# Table of density and volume per atom for crystals of space group Pmma that contain oxygen

The table lists the density and volume per atom of 9 crystals of space group Pmma that contain oxygen, as calculated with PET-OMAD-S in UPET. The column of mean atomic mass is taken from the formulae and does not depend on the calculations.

| crystal | mean atomic mass (u) | density (g/cm³) | volume per atom (Å³) |
|---|---|---|---|
| ZrSiO4 | 31 | 2.204 | 23.0 |
| HfSiO4 | 45 | 3.300 | 22.7 |
| SnSiO4 | 35 | 2.626 | 22.2 |
| TiSiO4 | 23 | 1.898 | 20.4 |
| HfSnO4 | 60 | 4.944 | 20.2 |
| WMoO6 | 47 | 5.594 | 13.9 |
| ReWO6 | 58 | 7.175 | 13.5 |
| Li2BiSbO4 | 51 | 6.482 | 13.1 |
| LuScAl2O6 | 37 | 6.302 | 9.7 |

The largest volume per atom in the table is found for ZrSiO4 (23.0 Å³), the smallest for LuScAl2O6 (9.7 Å³). A higher density is in general accompanied by a smaller volume per atom. The tendency is not followed by HfSiO4 and TiSiO4. Although the density of HfSiO4 is higher (3.300 g/cm³ against 1.898 g/cm³), its volume per atom is larger than that of TiSiO4 (22.7 Å³ against 20.4 Å³). Because density is determined by mean atomic mass and volume per atom, the larger volume per atom of HfSiO4 is outweighed by its heavier atoms: the mean atomic mass is 45 u, compared with 23 u for TiSiO4. HfSiO4 is therefore denser than TiSiO4. The 4 crystals that contain silicon have a mean volume per atom of 22.1 Å³, against 14.1 Å³ for the remaining ones. Along the series TiSiO4 20.4 Å³, ZrSiO4 23.0 Å³, HfSiO4 22.7 Å³, where only one element changes down a group, the volume per atom rises at some steps and falls at others.